# Band gap and electronic permittivity in crystals that contain caesium

The band gap and electronic permittivity of 11 crystals that contain caesium follow. They were calculated with Quantum ESPRESSO 7.5, using PBE. The crystal structures were relaxed beforehand with a different method, PBEsol. The mass column needs no calculation. The formula fixes it.

| crystal | structure | band gap (eV) | mean atomic mass (u) | electronic relative permittivity |
|---|---|---|---|---|
| CsKH2F4 | I422 | 6.615 | 31.3 | 2.0 |
| Cs2BrCl | Heusler | 5.008 | 95.3 | 3.0 |
| Cs2BrF | Heusler | 4.967 | 91.2 | 2.8 |
| Cs2IBr | Heusler | 4.293 | 118.2 | 3.3 |
| Cs3I2Br | I4/mmm | 4.000 | 122.1 | 2.8 |
| Cs2TeCl6 | Fm-3m | 2.631 | 67.3 | 3.3 |
| CsH | rock salt | 2.268 | 67.0 | 3.2 |
| CsCdCl3 | cubic perovskite | 1.836 | 70.3 | 3.5 |
| Cs3RbH4 | Pm-3m | 1.792 | 61.0 | 3.1 |
| Cs2AgSbCl6 | Fm-3m | 1.226 | 70.8 | 4.7 |
| CsKAgSbCl6 | F-43m | 1.202 | 61.4 | 4.6 |

The band gap is largest for CsKH2F4, 6.615 eV, and smallest for CsKAgSbCl6, 1.202 eV. There is a negative tendency. Where the band gap is larger, the electronic permittivity is mostly lower. Not every pair fits. For Cs2IBr the band gap is 4.293 eV and the electronic permittivity is 3.3. For Cs3RbH4 they are 1.792 eV and 3.1. The electronic permittivity of Cs2IBr is higher, although its band gap is larger. For the 4 crystals that contain bromine, the band gap averages 4.567 eV. The remaining crystals average 2.510 eV.